# Calculated values: elastic constant C12 and density of crystals of two elements

The following 10 crystals of two elements are shown with elastic constant C12 and density. The calculations used PET-OMAD-S and were run in UPET 0.3.1.

```
crystal    structure  C12 (GPa)  density (g/cm³)
AuPt7          Fm-3m        227           21.306
Al3Ru2        I4/mmm        142            6.998
BeAu       CsCl type        133           13.610
Ta3Sb          Pm-3n        106           15.346
Zr5Hf         P6/mmm         72            7.955
Ag2Sb           R-3m         70            9.339
LiF        rock salt         57            2.687
AlAs     zinc blende         51            3.695
YSb        rock salt         20            6.120
NbTe4         P4/mcc          1            6.979
```

Where the elastic constant C12 is higher, the density is mostly higher as well. An exception is LiF. It has a higher elastic constant C12 than NbTe4 (57 GPa and 1 GPa), yet a lower density (2.687 g/cm³ and 6.979 g/cm³). The density ranges from 2.687 g/cm³ for LiF to 21.306 g/cm³ for AuPt7.